## Sheets that contain arsenic: mean nearest-neighbour distance, band gap and energy above the bulk

Calculated mean nearest-neighbour distance, band gap and energy above the bulk are given for 10 sheets that contain arsenic, using LDA as implemented in CP2K 2026.2.

| crystal | form | mean nearest-neighbour distance (Å) | band gap (eV) | energy above the bulk (J/m²) |
|---|---|---|---|---|
| GeAsSe | 2 layers | 2.37 | 1.7 | 0.263 |
| As2Te2S | 2 layers | 2.73 | 0.8 | 0.234 |
| MoAsF | 2 layers | 2.28 | 0.6 | 0.272 |
| TiAsI | 2 layers | 2.59 | 0.2 | 0.360 |
| Sb2As2Te3Se3 | 2 layers | 2.65 | 0.2 | 0.408 |
| CoNiAsI | 2 layers | 2.30 | 0.0 | 0.350 |
| GaB3AsN3 | 2 layers | 1.56 | 0.0 | 0.278 |
| MoAsBr | 2 layers | 2.55 | 0.0 | 0.706 |
| BAs | 4 layers | 1.93 | 0.0 | 0.164 |
| Cd2AsI | 3 layers | 2.65 | 0.0 | 0.205 |

No clear relation between energy above the bulk and mean nearest-neighbour distance is apparent in this table. Among all entries, MoAsBr has the highest energy above the bulk at 0.706 J/m², while BAs has the lowest at 0.164 J/m².